## Data on density and mean nearest-neighbour distance for crystals of space group P-6m2

Calculations with PBEsol in SIESTA give the density and mean nearest-neighbour distance of 19 crystals of space group P-6m2, collected in the table.

```
crystal    density (g/cm³)  mean nearest-neighbour distance (Å)
NaGa2CuO4            5.121                                1.963
V2CO                 6.157                                2.066
V4AsPC2              6.130                                2.158
HfTiN2              10.115                                2.173
Li6CS                1.440                                2.174
ZrMoC2               7.808                                2.208
Na2InBC2             3.635                                2.240
ZrTaC2              10.456                                2.252
AlGaIn2S6            4.087                                2.445
InNi4Ag              9.621                                2.457
Ni6WMo              11.389                                2.511
InCu4Ag              9.330                                2.518
Al2AsP               3.870                                2.564
Na4SrCS              2.285                                2.707
Ni3Ag3Sn2            9.907                                2.728
Cd3Te2Se             7.285                                2.917
Pb4Se3S              6.544                                2.956
La4P2Te3             5.376                                3.098
Sr3Te2Se             4.859                                3.226
```

No consistent trend connects the density with the mean nearest-neighbour distance here. For the 3 crystals that contain nickel, the density averages 10.306 g/cm³, compared with 5.906 g/cm³ for the rest. Among these crystals, the density of Ni6WMo is highest, at 11.389 g/cm³. That of Li6CS is lowest, at 1.440 g/cm³.